I ran PBE+D3(BJ) calculations in VASP 6.6.1 on 15 crystals that contain chlorine, and the table below collects their density and band gap. Unlike the other columns, the mean atomic mass follows from the formula alone.

| crystal | structure | mean atomic mass (u) | density (g/cm³) | band gap (eV) |
|---|---|---|---|---|
| CuCl2 | P2_1/c | 44.8 | 3.884 | 0.0 |
| NbSbCl8 | C2/m | 49.8 | 3.102 | 0.0 |
| Sr3Co2Cl2O5 | I4/mmm | 44.3 | 4.971 | 0.0 |
| Ti3SnN4Cl4 | Cmm2 | 38.3 | 3.679 | 1.2 |
| BiSbI3Cl3 | P3 | 102.2 | 4.716 | 2.2 |
| CdCl2 | P6_3mc | 61.1 | 4.067 | 3.5 |
| Au4BrCl3 | Imm2 | 121.8 | 7.937 | 1.6 |
| HfTiBrCl7 | P1 | 55.4 | 3.446 | 2.2 |
| CdCl2 | P-3m1 | 61.1 | 4.034 | 3.5 |
| NbSbCl8 | P2 | 49.8 | 2.910 | 1.5 |
| ZrHfBr3Cl3 | P31m | 77.0 | 4.471 | 0.0 |
| Mg2BrCl3 | C2/m | 39.1 | 2.779 | 5.2 |
| Ca6As3Br2Cl | P31m | 55.0 | 3.028 | 1.8 |
| MgCl2 | P-4m2 | 31.7 | 2.014 | 5.0 |
| NbSbP2Cl2 | P3m1 | 57.9 | 4.495 | 0.0 |

As a rule, the density is higher where the mean atomic mass is higher, with some exceptions. I note an exception in HfTiBrCl7 and Sr3Co2Cl2O5. The mean atomic mass is 55.4 u for HfTiBrCl7 and 44.3 u for Sr3Co2Cl2O5, and the density is 3.446 g/cm³ and 4.971 g/cm³, so the density of HfTiBrCl7 is lower. HfTiBrCl7 is the less dense crystal despite its heavier atoms. The reason is its volume per atom, 26.7 Å³ compared with 14.8 Å³ for Sr3Co2Cl2O5, which more than offsets the extra mass. Au4BrCl3 has the highest density here (7.937 g/cm³), while MgCl2 has the lowest (2.014 g/cm³).